**Table of fluorine-doped crystals with substitution energy and change in volume per atom**

We tabulate the substitution energy and change in volume per atom for 14 fluorine-doped crystals. Every entry was calculated. The method is PBE, and the program is VASP 6.6.1.

```
crystal,crystal structure,defect,substitution energy (eV),change in volume (%)
Si7C,P-43m,"F-doped, cell of 32 atoms",-2.392,5.1
PbO2,P4_2/mnm,"F-doped, cell of 24 atoms",-2.320,1.7
HfTi3CN3,P4/mmm,"F-doped, cell of 32 atoms",-1.550,1.7
ZnCdO2,R3m,"F-doped, cell of 28 atoms",-1.125,1.0
ZnGaTlO4,R3m,"F-doped, cell of 28 atoms",-1.065,1.9
CuBiTeO,P4/nmm,"F-doped, cell of 32 atoms",-0.160,0.6
BaTiO3,P4mm,"F-doped, −2.4% biaxial strain in the (001) plane, cell of 30 atoms",-0.155,-5.3
TiO2,Pbcn,"F-doped, cell of 24 atoms",-0.110,1.3
Sr2HfTiO6,I4/m,"F-doped, cell of 30 atoms",0.205,1.1
MgZnO2,P-6m2,"F-doped, cell of 32 atoms",0.344,2.1
Zr3HfO8,I-42m,"F-doped, cell of 24 atoms",0.801,0.8
SiGeO4,C222_1,"F-doped, cell of 24 atoms",0.916,6.9
W3MoN4,P-6m2,"F-doped, cell of 24 atoms",0.947,2.4
ZnCr2O4,I4_1/amd,"F-doped, cell of 28 atoms",1.165,1.7
```

F-doped ZnCr2O4 has the highest substitution energy in the table, at 1.165 eV. F-doped Si7C has the lowest, at −2.392 eV. The substitution energy and the change in volume per atom seem unrelated in this set.

All defects here carry no charge. The energies refer to exchange of atoms with the pure elements.